Data for films with (110) faces: band gap, ionisation energy and electron affinity

The table below lists the band gap, ionisation energy and electron affinity of 11 films with (110) faces, as I calculated them with TPSS in VASP 6.6.1. I had relaxed the crystal structures with PBE before these calculations.

```
crystal         crystal structure                    film  band gap (eV)  ionisation energy (eV)  electron affinity (eV)
NbN(110)                   I4_1md                   5.1 Å            0.2                    2.86                   2.670
RbAu(110)               CsCl type                   8.9 Å            1.0                    3.64                   2.625
MgSiN2(110)                 I-42d                   8.2 Å            2.6                    5.29                   2.699
Li3Sb(110)                  Fm-3m                  13.9 Å            1.2                    3.90                   2.749
SiO2(110)                  C222_1                  13.2 Å            1.8                    6.54                   4.751
GaSb(110)             zinc blende                  17.6 Å            0.4                    4.46                   4.038
Pb2TeS(110)                P4/mmm                  12.6 Å            0.7                    4.56                   3.818
V2Cd2O7(110)                 C2/m                  16.6 Å            2.6                    7.15                   4.534
Hf2Sn3O10(110)                  –  7 Å, Hf at the surface            1.9                    6.07                   4.194
ZnO(110)              zinc blende                   9.8 Å            1.2                    5.93                   4.705
Li2BrCl(110)               P4/mmm                  16.0 Å            5.6                    6.95                   1.333
```

Where the band gap is larger, the ionisation energy tends to be higher too. One deviation concerns MgSiN2(110) and SiO2(110): with 2.6 eV against 1.8 eV, MgSiN2(110) has the larger band gap, yet its ionisation energy, 5.29 eV, is lower than the 6.54 eV of SiO2(110). The tendency likewise fails for RbAu(110) and GaSb(110). With 1.0 eV, RbAu(110) has the larger band gap of the two (GaSb(110): 0.4 eV), and still its ionisation energy of 3.64 eV is lower than the 4.46 eV of GaSb(110). The 4 crystals that contain oxygen have a mean ionisation energy of 6.42 eV, the others one of 4.52 eV.